For 8 crystals of space group R3, the band gap and effective electron mass were calculated in the unnamed code with r2SCAN. The results are tabulated here. The structures used here were first relaxed with PBE.

```
crystal	band gap (eV)	electron mass (mₑ)
AlGa3In4O12	2.4	0.218
GdGa3O6	3.1	0.288
HfZn2SnO6	3.1	0.304
AlInO3	2.9	0.286
MgZnSiGeO6	4.1	0.340
Al3GaIn4O12	2.8	0.270
LuAl3O6	5.7	0.395
Mg4Ti2SiGeO12	3.7	1.712
```

For Mg4Ti2SiGeO12 the effective electron mass is 1.712 mₑ, the largest effective electron mass listed. For AlGa3In4O12 it is 0.218 mₑ, the smallest effective electron mass listed. In most cases, the band gap is larger where the effective electron mass is larger. Mg4Ti2SiGeO12 runs against this: its effective electron mass is larger than that of MgZnSiGeO6 (1.712 mₑ against 0.340 mₑ), yet its band gap is smaller (3.7 eV against 4.1 eV).